The table lists the minimum direct gaps of 6 crystals that contain oxygen, which I calculated with PBE+D3(BJ) in SIESTA. The geometries used here had been relaxed with PBEsol in advance. Unlike the other columns, the mean atomic mass follows directly from the formula.

```
crystal  structure  minimum direct gap (eV)  mean atomic mass (u)
LiAlO2        R-3m                      6.5                  16.5
Na4SnO4        P-1                      2.3                  30.5
GaInO3    P6_3/mmc                      1.8                  46.5
SnO2        P3_121                      1.9                  50.2
La2S2O        Pnma                      2.0                  71.6
Bi2SeO2     I4/mmm                      1.5                 105.8
```

Of all entries, LiAlO2 shows the largest minimum direct gap, at 6.5 eV, while the smallest minimum direct gap belongs to Bi2SeO2, at 1.5 eV. As a tendency, the crystals whose mean atomic mass is higher have a smaller minimum direct gap. An exception to this tendency: La2S2O has a mean atomic mass of 71.6 u, above the 46.5 u of GaInO3, but its minimum direct gap (2.0 eV) is larger than that of GaInO3 (1.8 eV).